Computed elastic constant C44 and linear thermal expansion coefficient at 300 K of crystals with the half-Heusler structure

The table lists 16 crystals with the half-Heusler structure. For each one it gives the elastic constant C44 and linear thermal expansion coefficient at 300 K. All values were calculated with PET-OMAD-S in UPET 0.3.1.

<table>
<tr><th>crystal</th><th>C44 (GPa)</th><th>linear thermal expansion at 300 K (×10⁻⁶/K)</th></tr>
<tr><td>NbFeAs</td><td>75</td><td>6.7</td></tr>
<tr><td>ScPtSb</td><td>62</td><td>8.6</td></tr>
<tr><td>ScAuSi</td><td>59</td><td>9.0</td></tr>
<tr><td>ZrPdGe</td><td>58</td><td>7.6</td></tr>
<tr><td>NbFeSb</td><td>56</td><td>8.9</td></tr>
<tr><td>YPtSb</td><td>55</td><td>9.2</td></tr>
<tr><td>HfPdPb</td><td>50</td><td>10.5</td></tr>
<tr><td>LuPtSb</td><td>48</td><td>10.7</td></tr>
<tr><td>TiNiSb</td><td>44</td><td>12.4</td></tr>
<tr><td>YPdBi</td><td>43</td><td>12.0</td></tr>
<tr><td>NbFeBi</td><td>40</td><td>8.8</td></tr>
<tr><td>LuAuSn</td><td>40</td><td>13.3</td></tr>
<tr><td>LiInGe</td><td>35</td><td>20.2</td></tr>
<tr><td>LiTlGe</td><td>25</td><td>23.3</td></tr>
<tr><td>ZrRuSb</td><td>19</td><td>8.1</td></tr>
<tr><td>CaAuAs</td><td>16</td><td>24.5</td></tr>
</table>

There is a clear trend. A higher elastic constant C44 tends to come with a smaller linear thermal expansion coefficient at 300 K. A few crystals may break it. Not every crystal fits. LuPtSb has a higher elastic constant C44 than ZrRuSb, 48 GPa against 19 GPa. Yet its linear thermal expansion coefficient at 300 K is larger, 10.7 ×10⁻⁶/K against 8.1 ×10⁻⁶/K. HfPdPb breaks the pattern too when set beside NbFeBi. It has the higher elastic constant C44 of the two, 50 GPa against 40 GPa. Its linear thermal expansion coefficient at 300 K of 10.5 ×10⁻⁶/K is still larger than the 8.8 ×10⁻⁶/K found for NbFeBi. Split the table in two. The 3 crystals that contain iron average 57 GPa in elastic constant C44, the rest 43 GPa.